### Crystals of space group I4/m that contain tellurium: lattice parameter a, band gap and formation energy

The table lists the lattice parameter a, band gap and formation energy of 7 crystals of space group I4/m that contain tellurium, calculated with LDA in CP2K 2026.2.

| crystal | a (Å) | band gap (eV) | formation energy (eV/atom) |
|---|---|---|---|
| Mg5TeS4 | 8.418 | 1.798 | −1.319 |
| Cd5TeS4 | 8.689 | 0.000 | −0.494 |
| Sn5TeS4 | 9.186 | 0.000 | −0.396 |
| Ga2Te5 | 7.853 | 0.740 | −0.221 |
| In2Te5 | 7.955 | 0.735 | −0.211 |
| Tl2Te5 | 7.935 | 0.000 | −0.031 |
| B2Te5 | 7.637 | 0.608 | 0.238 |

On the whole, the lattice parameter a is smaller where the formation energy is higher. Compare Sn5TeS4 with Mg5TeS4. The formation energy of Sn5TeS4 is higher (−0.396 eV/atom against −1.319 eV/atom), while its lattice parameter a is larger (9.186 Å against 8.418 Å). For Ga2Te5 7.853 Å, In2Te5 7.955 Å, Tl2Te5 7.935 Å, where a single element moves down its group, the lattice parameter a shows no steady trend. Usually, the band gaps calculated with LDA fall below the measured ones.